**Calculated minimum direct gaps for crystals that contain zinc**

For 10 crystals that contain zinc, minimum direct gaps were calculated with PBEsol in GPAW 26.7.0. The table sums up what came out. Before these calculations, the structures were relaxed with a different method, r2SCAN. Mean atomic mass is listed for reference only. It comes from the formula, not from the calculations.

```
crystal             mean atomic mass (u)  minimum direct gap (eV)
ZnCd3Te2Se2 (P3m1)                 102.0                      0.2
ZnHgS2 (Cm)                         82.5                      0.4
ZnAu2SiS4 (Pmn2_1)                  77.0                      1.6
Mg3ZnSe4 (P-43m)                    56.8                      2.0
ZnS (P3m1)                          48.7                      2.0
Mg3Zn2CdO6 (Pm)                     34.3                      1.2
MgZn2O3 (P3m1)                      33.8                      1.1
Li2ZnSiS4 (Pmn2_1)                  29.4                      2.8
ZnH2 (rutile)                       22.5                      1.8
ZnBe2H6 (C222)                       9.9                      5.4
```

Sorting by minimum direct gap mostly sorts by mean atomic mass in reverse: crystals with a larger minimum direct gap generally show a lower mean atomic mass. The trend breaks for Mg3ZnSe4 and MgZn2O3. With 2.0 eV against 1.1 eV, the minimum direct gap of Mg3ZnSe4 is larger, while its mean atomic mass of 56.8 u is higher than the 33.8 u of MgZn2O3.